We report the Debye temperature and elastic constant C44 of 10 crystals that contain copper. Each value was calculated with r2SCAN, as implemented in the unnamed code.

| crystal | elastic Debye temperature (K) | C44 (GPa) |
|---|---|---|
| NiCuRu (P3m1) | 449.72 | 84.1 |
| ZnCu2GeS4 (I-42m) | 364.92 | 51.4 |
| Cu2AgRh (P3m1) | 323.13 | 39.9 |
| CuAgRu (P3m1) | 317.36 | 50.0 |
| Nb2CuRu (P4/mmm) | 306.03 | 65.3 |
| BaCu2S2 (I4/mmm) | 294.72 | 27.8 |
| AlCuAg2 (P3m1) | 279.83 | 34.0 |
| Cu2PtW (P4/mmm) | 214.71 | 39.6 |
| FeCu3Se4 (P-43m) | 214.20 | 17.3 |
| CuBr (zinc blende) | 175.06 | 17.0 |

The Debye temperature spans from 175.06 K for CuBr to 449.72 K for NiCuRu. The Debye temperature mostly increases together with the elastic constant C44. The trend does not hold for Nb2CuRu and Cu2AgRh. Although the elastic constant C44 of Nb2CuRu is higher (65.3 GPa compared with 39.9 GPa), its Debye temperature is lower, at 306.03 K against 323.13 K. Separating the 3 crystals that contain ruthenium from the rest gives a mean Debye temperature of 357.70 K for this group and 266.65 K for the remainder.